Calculated surface energy and mean nearest-neighbour distance of films that contain carbon

We calculate the surface energy and mean nearest-neighbour distance of 10 films that contain carbon with PET-OMAD-S in UPET, and the table below gives the results.

| crystal | crystal structure | film | surface energy (J/m²) | mean nearest-neighbour distance (Å) |
|---|---|---|---|---|
| LiC(100) | Immm | 5.4 Å | 0.563 | 1.701 |
| Mg2C(111) | antifluorite | 9.4 Å | 0.934 | 2.347 |
| SiGe4C3(11-20) | P3m1 | 8.4 Å | 1.008 | 1.936 |
| Ta2NbC3(100) | C2/m | 20.0 Å | 1.580 | 2.178 |
| Ta4WC5(100) | I4/m | 7.1 Å | 2.214 | 2.094 |
| TaC(110) | zinc blende | 13.6 Å | 2.499 | 2.047 |
| V2AlC(10-10) | P6_3/mmc | 7.5 Å | 3.176 | 2.141 |
| TiTaCN(11-20) | R3m | 4.6 Å | 3.375 | 2.087 |
| Ta3CN2(010) | Imm2 | 9.0 Å | 3.465 | 2.040 |
| TiTa2VC4(010) | C2/m | 6.1 Å | 3.583 | 2.025 |

For these crystals, the mean nearest-neighbour distance tells us little about the surface energy: the two show no clear relation. The mean nearest-neighbour distance ranges from 1.701 Å for LiC(100) to 2.347 Å for Mg2C(111).